Point defects in crystals that contain oxygen compared by gap between filled and empty levels and maximum atomic spin moment

What follows is a table of gap between filled and empty levels and maximum atomic spin moment for 11 point defects in crystals that contain oxygen, all of it calculated with HSE06 in VASP. The structures themselves come from an earlier relaxation with LDA.

| crystal | crystal structure | defect | gap between filled and empty levels (eV) | max. spin moment of an atom (μB) |
|---|---|---|---|---|
| NbBO4 | I4_1/amd | B vacancy, cell of 35 atoms | 0.00 | 0.574 |
| Li2MnO3 | C2/m | Li vacancy (site 3 of 3), cell of 35 atoms | 0.18 | 2.867 |
| CsKO | half-Heusler | K vacancy, cell of 47 atoms | 0.26 | 0.074 |
| Na4SiGeO6 | Cm | Na vacancy (site 2 of 4), cell of 23 atoms | 0.30 | 0.348 |
| TiSiO4 | Cmmm | Si vacancy, cell of 23 atoms | 0.47 | 0.911 |
| Al2O3 | R-3c | Zn-doped, cell of 40 atoms | 0.58 | 0.134 |
| MgTiBi2O6 | R3 | Ti-on-Bi antisite (site 2 of 2), cell of 30 atoms | 1.01 | 0.627 |
| NaCNO | R3m | Hg-doped, cell of 32 atoms | 1.04 | 0.448 |
| Mg7ZnO8 | Cmmm | N-doped, cell of 32 atoms | 1.54 | 0.392 |
| La2Si3O9 | P6_3/m | B-doped, cell of 28 atoms | 1.81 | 0.399 |
| Mg3Zn2O5 | C2/m | Cu-doped, cell of 30 atoms | 2.73 | 0.758 |

Knowing the maximum atomic spin moment of a crystal in this table does not help much in guessing its gap between filled and empty levels. Cu-doped Mg3Zn2O5 has the largest gap between filled and empty levels here (2.73 eV), while the B vacancy in NbBO4 sits at the other end with 0.00 eV. Splitting the table in two, I get a mean gap between filled and empty levels of 1.76 eV for the 3 crystals that contain magnesium and of 0.58 eV for the rest.